For 12 crystals of space group I-4m2, the band gaps were calculated with r2SCAN using Quantum ESPRESSO. The results are collected in the following table. The crystal structures were relaxed beforehand with PBE. Unlike the other columns, the mean atomic mass is not obtained from the calculations but from the composition.

<table>
<tr><th>crystal</th><th>mean atomic mass (u)</th><th>band gap (eV)</th></tr>
<tr><td>Zn4CdS5</td><td>53.4</td><td>2.12</td></tr>
<tr><td>ZrHfO4</td><td>55.6</td><td>4.52</td></tr>
<tr><td>Cd4HgS5</td><td>81.1</td><td>0.89</td></tr>
<tr><td>ZrHfTiSiO8</td><td>39.5</td><td>4.15</td></tr>
<tr><td>Hf2TiSiO8</td><td>46.7</td><td>4.16</td></tr>
<tr><td>NaAgPdH4</td><td>34.5</td><td>0.51</td></tr>
<tr><td>ZrHfTi2O8</td><td>41.1</td><td>3.96</td></tr>
<tr><td>ZrTiO4</td><td>33.8</td><td>2.71</td></tr>
<tr><td>YSc2AlN4</td><td>32.7</td><td>0.87</td></tr>
<tr><td>ZrSiO4</td><td>30.6</td><td>3.84</td></tr>
<tr><td>HfTiO4</td><td>48.4</td><td>2.73</td></tr>
<tr><td>Zn4HgS5</td><td>62.2</td><td>1.51</td></tr>
</table>

The band gap ranges from 0.51 eV for NaAgPdH4 to 4.52 eV for ZrHfO4. Within this set, the mean atomic mass shows no evident dependence on the band gap. The mean band gap is 3.72 eV among the 7 crystals that contain oxygen and 1.18 eV among those that do not.